The surface energy and density of states near the Fermi level of some films with (010) faces

The table gives calculated values for 12 films with (010) faces. It shows the surface energy and density of states near the Fermi level. We used PBEsol in GPAW for all of them.

```
crystal           crystal structure    film  surface energy (J/m²)  DOS within 0.2 eV of the Fermi level (states/eV per atom)
TiNiSi(010)                    Pnma   7.3 Å                   2.83                                                      1.044
HfIn(010)                      Pnma   4.1 Å                   1.42                                                      0.893
Co2W2BP(010)                 Pmn2_1  11.7 Å                   3.03                                                      0.840
Co4SiGe3(010)                    Cm   9.1 Å                   1.99                                                      0.792
TaWSi2Ge2(010)                 Amm2   7.0 Å                   2.20                                                      0.685
TiSi(010)                      Cmmm  16.4 Å                   1.38                                                      0.650
TiGe2(010)                     Immm   7.0 Å                   1.63                                                      0.631
Al5CoNi(010)                     Cm   7.0 Å                   1.39                                                      0.586
Ni2SiGe(010)                 Pmc2_1  17.0 Å                   2.28                                                      0.427
NiPtSi2(010)                 Pmc2_1  17.4 Å                   2.32                                                      0.425
NiCu5(010)                     C2/m  11.3 Å                   1.93                                                      0.414
Ni2Pd3PtSi3(010)               Amm2  10.6 Å                   2.14                                                      0.313
```

In the table, the density of states near the Fermi level ranges from 0.313 states/eV per atom for Ni2Pd3PtSi3(010) to 1.044 states/eV per atom for TiNiSi(010). So TiNiSi(010) has the highest density of states near the Fermi level and Ni2Pd3PtSi3(010) the lowest density of states near the Fermi level. The surface energy does not tell us much about the density of states near the Fermi level in this table. There is no clear pattern. The 6 crystals that contain nickel have a mean density of states near the Fermi level of 0.535 states/eV per atom. For the rest, the mean is 0.749 states/eV per atom.